**Results for crystals of space group C2/c: density, effective electron mass, band gap and mean nearest-neighbour distance**

Calculations with r2SCAN in VASP provide the density, effective electron mass, band gap and mean nearest-neighbour distance of 12 crystals of space group C2/c, which are set out in the table below.

| crystal | density (g/cm³) | electron mass (mₑ) | band gap (eV) | mean nearest-neighbour distance (Å) |
|---|---|---|---|---|
| CdSi2SnO6 | 5.0 | 1.7 | 3.4 | 1.7488 |
| BaSrZrHfO6 | 6.9 | 0.6 | 4.1 | 2.2083 |
| K2Sn2Se5 | 4.3 | 0.3 | 1.3 | 2.7248 |
| Na2PbO2 | 4.9 | 0.7 | 2.2 | 2.1953 |
| Ag2PbO2 | 8.5 | 0.5 | 1.5 | 2.1240 |
| YGa2N3 | 6.6 | 0.2 | 2.1 | 2.0899 |
| KFeSe2 | 3.7 | 3.1 | 1.1 | 2.6213 |
| Ag3AsS3 | 5.4 | 1.0 | 2.0 | 2.3612 |
| NaFeSn2O6 | 4.9 | 2.2 | 1.6 | 2.0186 |
| NaMgBO3 | 3.0 | 0.5 | 4.7 | 1.6783 |
| LaYSi2O7 | 4.3 | 0.6 | 5.2 | 1.7518 |
| TaAsO5 | 5.9 | 0.9 | 4.1 | 1.7545 |

- On the whole, crystals with a larger band gap tend to have a smaller mean nearest-neighbour distance, although the tendency is not without exceptions.
- BaSrZrHfO6 runs against this tendency: its band gap of 4.1 eV is larger than that of NaFeSn2O6 (1.6 eV), yet its mean nearest-neighbour distance, 2.2083 Å, is larger than the 2.0186 Å found for NaFeSn2O6.
- Of all the crystals listed, K2Sn2Se5 shows the largest mean nearest-neighbour distance (2.7248 Å), while the smallest mean nearest-neighbour distance belongs to NaMgBO3 (1.6783 Å).